# Results for crystals that contain lithium: formation energy and band gap

Each row gives formation energy and band gap for one of 10 crystals that contain lithium. The values come from PBEsol calculations in Quantum ESPRESSO.

<table>
<tr><th>crystal</th><th>formation energy (eV/atom)</th><th>band gap (eV)</th></tr>
<tr><td>Li2RuSb2 (Cmcm)</td><td>−0.17</td><td>0.0</td></tr>
<tr><td>Li4Ta3NbO12 (R3)</td><td>−2.75</td><td>3.6</td></tr>
<tr><td>LiCuIr2O6 (R3)</td><td>−0.93</td><td>0.0</td></tr>
<tr><td>RbLiS2 (P3m1)</td><td>−0.76</td><td>1.3</td></tr>
<tr><td>LiNbO2 (P-3m1)</td><td>−2.01</td><td>0.0</td></tr>
<tr><td>LiAgPbN2 (P-4m2)</td><td>0.57</td><td>0.0</td></tr>
<tr><td>LiMn2NiSb2 (R3m)</td><td>0.01</td><td>0.0</td></tr>
<tr><td>Li3Ag (Fm-3m)</td><td>−0.13</td><td>0.0</td></tr>
<tr><td>Li3Al2 (R-3m)</td><td>−0.19</td><td>0.0</td></tr>
<tr><td>LiMgPO4 (Pnma)</td><td>−2.64</td><td>5.6</td></tr>
</table>

Where the band gap is larger, the formation energy is mostly lower. An exception: RbLiS2 has a larger band gap than LiNbO2 (1.3 eV against 0.0 eV), yet its formation energy of −0.76 eV/atom is higher than the −2.01 eV/atom of LiNbO2. Splitting the table, the 4 crystals that contain oxygen average −2.08 eV/atom in formation energy. The others average −0.11 eV/atom.